# The net spin moment per atom and density of states near the Fermi level of crystals that contain manganese

The values in the table below are the net spin moment per atom and density of states near the Fermi level of 8 crystals that contain manganese, calculated with PBE using FLEUR MaX-R8.1. Before these calculations, the structures were relaxed with PBEsol.

```
crystal,structure,net moment per atom (μB),DOS within 0.2 eV of the Fermi level (states/eV per atom)
MnFeCo6,P4/mmm,1.358,1.5
MnAg3,Pmm2,1.003,0.5
Sr2MnCoO6,P4/mmm,0.524,0.5
MnFeNi5Pt,Pmmm,1.205,0.7
MnFeNi5Pt,P4/mmm,1.223,0.7
MnO2,Pnnm,0.000,0.2
BaMnSbF,P4/nmm,0.913,0.6
MnAl2FePt4,R-3m,0.924,0.7
```

Of all the crystals in the table, MnFeCo6 has the highest density of states near the Fermi level, at 1.5 states/eV per atom, while MnO2 has the lowest, at 0.2 states/eV per atom. The density of states near the Fermi level follows the net spin moment per atom fairly well, in the sense that crystals whose net spin moment per atom is larger mostly have a higher density of states near the Fermi level too.

MnAg3 and BaMnSbF go against the trend. With a net spin moment per atom of 1.003 μB, MnAg3 lies above BaMnSbF at 0.913 μB, while its density of states near the Fermi level is lower, at 0.5 states/eV per atom against 0.6 states/eV per atom. The mean density of states near the Fermi level is 0.9 states/eV per atom for the 4 crystals that contain iron and 0.5 states/eV per atom for all the others.